## Table of formation energy and band gap for crystals of four elements

PBEsol calculations in VASP 6.6.1 supplied the formation energy and band gap of the 13 crystals of four elements in the following table. Only the mean atomic mass is not a computed value. It is given by the formula of each crystal.

```
crystal      structure  formation energy (eV/atom)  mean atomic mass (u)  band gap (eV)
Al2Ga2InSb5         C2                      -0.104                  91.7          0.500
Zr3Hf3AlPb         R-3                      -0.176                 130.4          0.000
Pb6Te2SeS3        C2/m                      -0.470                 139.5          0.297
SrCaW2Se6       P4/mmm                      -0.526                  96.9          0.000
HfCrCN          P4/mmm                      -0.801                  64.1          0.000
Sc2AgSiN4        P-6m2                      -0.858                  35.2          0.000
Al2GaInN4         Aem2                      -0.873                  36.8          1.577
Ba8P4H2O        I4/mmm                      -1.073                  82.7          0.553
Li2YBiS4          C2/m                      -1.342                  55.0          1.948
Cs2AlCuCl6       Fm-3m                      -1.538                  56.9          0.640
ScNbPb2O6        Fm-3m                      -2.378                  64.8          2.517
KHf2BiO6        P4/mmm                      -2.729                  70.1          2.166
Ca2ZrSnO6          R3m                      -2.769                  38.6          3.549
```

On the whole, the formation energy is lower where the band gap is larger. Al2Ga2InSb5 and HfCrCN do not fit the pattern. With 0.500 eV, Al2Ga2InSb5 has a larger band gap than HfCrCN with 0.000 eV, yet the formation energy of Al2Ga2InSb5 (-0.104 eV/atom) is higher than that of HfCrCN (-0.801 eV/atom). Dividing the table by whether the crystals contain oxygen gives a mean band gap of 2.196 eV for the 4 that do and 0.551 eV for those that do not.